For 8 crystals that contain zirconium, the table gives the band gaps, as calculated with PBEsol in VASP 6.6.1. Structures: relaxed with PBE before these calculations. The mean atomic mass is not a calculated result. It follows from the formula.

\begin{tabular}{lrr}
\hline
crystal & band gap (eV) & mean atomic mass (u) \\
\hline
ZrSi4C5 (R3m) & 0.73 & 26.36 \\
ZrGeO4 (P2/c) & 3.26 & 37.98 \\
ZrTi7N4 (Amm2) & 0.00 & 40.19 \\
Zr2N2O (P2\_1/m) & 0.98 & 45.29 \\
Ba7CaZr8O24 (Pm-3m) & 3.07 & 52.88 \\
ZrHf2O6 (P-3m1) & 3.47 & 60.47 \\
Zr2HfCN2 (Immm) & 0.00 & 66.83 \\
ZrHf4Ta3Si8 (Pmm2) & 0.00 & 98.29 \\
\hline
\end{tabular}

Average band gap of the 4 crystals that contain oxygen: 2.69 eV. Of the others: 0.18 eV. Sorting by mean atomic mass gives no clear order in the band gap.